## A table of Fermi velocity, Young's modulus and elastic constant C12 for elemental crystals

This table shows the Fermi velocity, Young's modulus and elastic constant C12 of 8 elemental crystals. None of the values is measured: all were calculated in SIESTA 5.4.2 with revPBE.

```
crystal  structure  mean Fermi velocity (×10⁵ m/s)  Young's modulus (GPa)  C12 (GPa)
Mg             hcp                            9.36                     51      24.07
Pt             fcc                            3.93                    139     216.57
Au             fcc                           13.56                     63     119.64
V              bcc                            3.82                    106     135.94
Al             hcp                           14.75                     65      62.28
Pd             fcc                            2.66                    110     143.65
Ni             fcc                            2.78                    197     142.53
Ti             fcc                            3.25                     91      99.60
```

The Fermi velocity of Al, 14.75 ×10⁵ m/s, is the highest in the table, while that of Pd, 2.66 ×10⁵ m/s, is the lowest. The Fermi velocity and the Young's modulus tend to move in opposite directions: where the Fermi velocity is higher, the Young's modulus is mostly lower. An exception is Pt. Its Fermi velocity (3.93 ×10⁵ m/s) is higher than that of Ti (3.25 ×10⁵ m/s), while its Young's modulus (139 GPa) is higher than that of Ti (91 GPa).